Here are the mean nearest-neighbour distance and band gap of 7 crystals of space group P6_3mc, as obtained from revTPSS calculations with VASP.

| crystal | mean nearest-neighbour distance (Å) | band gap (eV) |
|---|---|---|
| SiGe3 | 2.4185 | 0.220 |
| SiGe | 2.4049 | 0.482 |
| GeSn3C2 | 2.2762 | 0.000 |
| SnC | 2.1903 | 0.636 |
| HfC | 2.1656 | 0.000 |
| TiC | 2.0354 | 0.000 |
| HfSiO4 | 1.6813 | 5.195 |

For this set, knowing the mean nearest-neighbour distance tells you little about the band gap. Of all entries, SiGe3 has the largest mean nearest-neighbour distance (2.4185 Å), while the mean nearest-neighbour distance of HfSiO4 is smallest (1.6813 Å).